The table lists the formation energy and Young's modulus of 6 crystals that contain palladium. All values were calculated with optB88-vdW in CP2K.

```
crystal                formation energy (eV/atom)  Young's modulus (GPa)
TiPdGe (half-Heusler)                      -0.587                    125
PdGe (Pnma)                                -0.375                    114
PdGe (NiAs type)                           -0.304                     69
PdTe (NiAs type)                           -0.252                     57
PdTe (rock salt)                           -0.190                     67
PdTe (zinc blende)                         -0.020                      4
```

- In most pairs of crystals, the one with the higher Young's modulus had the lower formation energy.
- Not every pair followed it. PdTe (rock salt) had a higher Young's modulus than PdTe (NiAs type) (67 GPa against 57 GPa), but a formation energy of -0.190 eV/atom, which was higher than the -0.252 eV/atom of PdTe (NiAs type).
- The formation energy was highest for PdTe (zinc blende) and lowest for TiPdGe, with values of -0.020 eV/atom and -0.587 eV/atom.
- The mean formation energy was -0.422 eV/atom for the 3 crystals that contain germanium and -0.154 eV/atom for the rest.